The table below lists substitution energy, change in volume per atom and distance to the site's neighbours for 9 platinum-doped crystals. All values were calculated at the SevenNet-l3i5 level with SevenNet 0.13.0.

<table>
<tr><th>crystal</th><th>crystal structure</th><th>defect</th><th>substitution energy (eV)</th><th>change in volume (%)</th><th>mean distance to neighbours (Å)</th></tr>
<tr><td>AlInO2</td><td>P6_3/mmc</td><td>Pt-doped, cell of 32 atoms</td><td>−0.03</td><td>−1.59</td><td>2.2521</td></tr>
<tr><td>CoSi2</td><td>fluorite</td><td>Pt-doped, cell of 24 atoms</td><td>0.76</td><td>1.64</td><td>2.5332</td></tr>
<tr><td>Al5Ni2</td><td>P6_3/mmc</td><td>Pt-doped, cell of 28 atoms</td><td>−0.83</td><td>3.46</td><td>2.5592</td></tr>
<tr><td>AlNi</td><td>CsCl type</td><td>Pt-doped, cell of 32 atoms</td><td>−0.40</td><td>1.68</td><td>2.5919</td></tr>
<tr><td>PdSe2</td><td>Pa-3</td><td>Pt-doped, cell of 24 atoms</td><td>0.09</td><td>0.07</td><td>2.6001</td></tr>
<tr><td>AuSb2</td><td>Pa-3</td><td>Pt-doped, cell of 24 atoms</td><td>−1.26</td><td>−1.49</td><td>2.7312</td></tr>
<tr><td>IrRu</td><td>R-3m</td><td>Pt-doped, cell of 32 atoms</td><td>−0.16</td><td>0.22</td><td>2.7323</td></tr>
<tr><td>AuIrMo6</td><td>Pm-3</td><td>Pt-doped, cell of 32 atoms</td><td>−1.06</td><td>−0.22</td><td>2.7974</td></tr>
<tr><td>Nb</td><td>bcc</td><td>Pt-doped, cell of 32 atoms</td><td>−1.35</td><td>−0.30</td><td>2.8326</td></tr>
</table>

The distance to the site's neighbours ranges from 2.2521 Å for Pt-doped AlInO2 to 2.8326 Å for Pt-doped Nb. The substitution energy and the distance to the site's neighbours broadly move in opposite directions: a higher substitution energy usually comes with a smaller distance to the site's neighbours. Pt-doped PdSe2 and Pt-doped Al5Ni2 do not follow this tendency. Pt-doped PdSe2 has the higher substitution energy (0.09 eV against −0.83 eV), but its distance to the site's neighbours (2.6001 Å) is larger than that of Pt-doped Al5Ni2 (2.5592 Å).